Comparison of crystals of space group P-3m1 by minimum optical phonon frequency, density and mean nearest-neighbour distance

The table below lists the minimum optical phonon frequency, density and mean nearest-neighbour distance of 8 crystals of space group P-3m1. All values were calculated with MACE-MPA-0+D3(BJ) in MACE 0.3.16.

| crystal | min. optical phonon at Γ (cm⁻¹) | density (g/cm³) | mean nearest-neighbour distance (Å) |
|---|---|---|---|
| TiSn3Se8 | 14.1 | 5.784 | 2.6770 |
| In2SeS | 20.5 | 4.910 | 2.5965 |
| Ga2SeS | 25.4 | 4.419 | 2.4032 |
| LaSc2N3 | 102.0 | 5.670 | 2.3323 |
| LaScIn2O6 | −105.1 | 5.855 | 2.1603 |
| Sr3Nb2CdO9 | −169.4 | 5.462 | 2.1528 |
| Al2HgSiO6 | 41.2 | 5.696 | 1.8580 |
| ZrSb2H2O6 | −88.3 | 4.334 | 1.8417 |

The density spans a range from 4.334 g/cm³ for ZrSb2H2O6 up to 5.855 g/cm³ for LaScIn2O6, which mark the lowest and highest values in the set. There is no clear trend linking the mean nearest-neighbour distance to the density in this set. The mean nearest-neighbour distance barely separates Al2HgSiO6 from ZrSb2H2O6, 1.8580 Å against 1.8417 Å, while the density does: 5.696 g/cm³ for Al2HgSiO6 and 4.334 g/cm³ for ZrSb2H2O6. The phonon frequencies below follow the usual convention, with imaginary values printed as negative numbers. Their presence means this form of the structure is not stable.